The table gives calculated values of the transverse speed of sound, Poisson's ratio and elastic constant C11 for 10 crystals that contain niobium. The calculations were done in UPET with PET-MAD-S 1.6.

| crystal | structure | transverse speed of sound (km/s) | Poisson's ratio | C11 (GPa) |
|---|---|---|---|---|
| Nb4CN2 | I4/mmm | 3.6 | 0.31 | 482.58 |
| TiNbN2 | R3m | 2.7 | 0.41 | 245.92 |
| TaNbN | P31m | 2.9 | 0.31 | 348.33 |
| ZrNb2CN2 | I4/mmm | 4.1 | 0.27 | 377.61 |
| TaNbRu6 | P4/mmm | 2.6 | 0.34 | 290.95 |
| Nb6AlSiC4 | P-6m2 | 4.0 | 0.26 | 316.11 |
| Ta2Nb3C5 | R-3m | 3.5 | 0.27 | 398.21 |
| TaNb2Mo3 | P4/mmm | 2.5 | 0.32 | 284.19 |
| Sc2TaNbN4 | P-6m2 | 4.8 | 0.20 | 501.91 |
| TaNb3WC5 | R3m | 3.6 | 0.29 | 435.53 |

The highest elastic constant C11 is found for Sc2TaNbN4 and the lowest for TiNbN2, with values of 501.91 GPa and 245.92 GPa. Crystals with a higher elastic constant C11 mostly have a higher transverse speed of sound as well, although this is a tendency and not a strict rule. Ta2Nb3C5 departs from this tendency: its elastic constant C11 is higher than that of Nb6AlSiC4 (398.21 GPa against 316.11 GPa), yet its transverse speed of sound is lower (3.5 km/s against 4.0 km/s).